For 6 crystals that contain oxygen, the table gives density and band gap. The values come from optB88-vdW calculations run in CP2K 2026.2. Mean atomic masses come straight from the formulas, not from the calculations.

| crystal | structure | density (g/cm³) | band gap (eV) | mean atomic mass (u) |
|---|---|---|---|---|
| W2O5 | Cmmm | 8.220 | 0.000 | 63.95 |
| PbTiO3 | P4mm | 7.356 | 1.872 | 60.61 |
| GaInO3 | P6_3/mmc | 6.401 | 1.214 | 46.51 |
| ZnSnO3 | R-3 | 6.449 | 1.213 | 46.42 |
| ZrTiO4 | P2_12_12 | 4.852 | 2.682 | 33.85 |
| Ca5ZnO6 | P-6m2 | 3.140 | 2.307 | 30.15 |

The band gap is largest for ZrTiO4 and smallest for W2O5, at 2.682 eV and 0.000 eV respectively. As a rule, the entries with a larger band gap are those with a lower density. PbTiO3 and GaInO3 go against this: PbTiO3 has the larger band gap of the two (1.872 eV against 1.214 eV), yet its density is higher, 7.356 g/cm³ against 6.401 g/cm³.